## Crystals that contain bromine, calculated effective hole mass and effective electron mass

For 9 crystals that contain bromine, the effective hole mass and effective electron mass were calculated with GLLB-SC in GPAW. The values are given below. Geometries: relaxed earlier with PBEsol. The mean atomic mass requires no calculation beyond the formula. Calculations like these leave open whether all of the crystals can be made, and some of them exist only on paper.

| crystal | hole mass (mₑ) | mean atomic mass (u) | electron mass (mₑ) |
|---|---|---|---|
| CsPbBr3 (cubic perovskite) | 0.2 | 115.96 | 0.237 |
| Cs2AgBiBr6 (Fm-3m) | 0.4 | 106.21 | 0.292 |
| TlPbI2Br (P2_1/m) | 0.4 | 149.06 | 0.355 |
| Mg6P3BrCl2 (R32) | 0.8 | 32.46 | 0.359 |
| CsCu2Br3 (Cmcm) | 1.4 | 83.29 | 0.385 |
| Na4Br3Cl (Pm-3m) | 1.3 | 45.89 | 0.389 |
| Mg3Br4F2 (I4/mmm) | 1.5 | 47.84 | 0.444 |
| K3BrO (Pm-3m) | 1.6 | 42.64 | 0.478 |
| Sr2H2BrCl (P4mm) | 0.9 | 48.77 | 0.536 |

Where the effective hole mass is larger, the effective electron mass is mostly larger too. CsCu2Br3 and Sr2H2BrCl run against this. CsCu2Br3 has the larger effective hole mass (1.4 mₑ against 0.9 mₑ), but its effective electron mass, 0.385 mₑ, is smaller than the 0.536 mₑ of Sr2H2BrCl. K3BrO has the largest effective hole mass (1.6 mₑ) and CsPbBr3 the smallest effective hole mass (0.2 mₑ).